### Volume per atom and effective hole mass of selected crystals that contain oxygen

The table below lists volume per atom and effective hole mass for 7 crystals that contain oxygen, calculated with r2SCAN in VASP 6.6.1. Note on the mass column: it is determined by the formula and involves no calculation.

| crystal | volume per atom (Å³) | mean atomic mass (u) | hole mass (mₑ) |
|---|---|---|---|
| Si2GeSnO8 (Cmmm) | 9.2 | 31 | 1.349 |
| Mg2TiGeO6 (Cc) | 12.0 | 27 | 3.758 |
| SrTi3Pb2O9 (Amm2) | 12.4 | 53 | 0.748 |
| Sr2TiO4 (I4/mmm) | 13.7 | 41 | 1.497 |
| Sr3Hf2SnO9 (P4/mmm) | 13.7 | 59 | 1.329 |
| SiGeO4 (P222_1) | 15.3 | 27 | 5.130 |
| Ba3SeO2 (P-3m1) | 25.6 | 87 | 0.841 |

The effective hole mass of SiGeO4 is the largest in the set (5.130 mₑ), and that of SrTi3Pb2O9 is the smallest (0.748 mₑ). Effective hole mass and mean atomic mass run against each other here: a larger effective hole mass mostly comes with a lower mean atomic mass. Compare Sr2TiO4 with Si2GeSnO8: effective hole mass 1.497 mₑ against 1.349 mₑ, so Sr2TiO4 has the larger effective hole mass. Its mean atomic mass, 41 u, is still higher than the 31 u of Si2GeSnO8. With effective hole mass at 1.349 mₑ and 1.329 mₑ, Si2GeSnO8 and Sr3Hf2SnO9 are almost equal there, yet their mean atomic mass differs: 31 u against 59 u.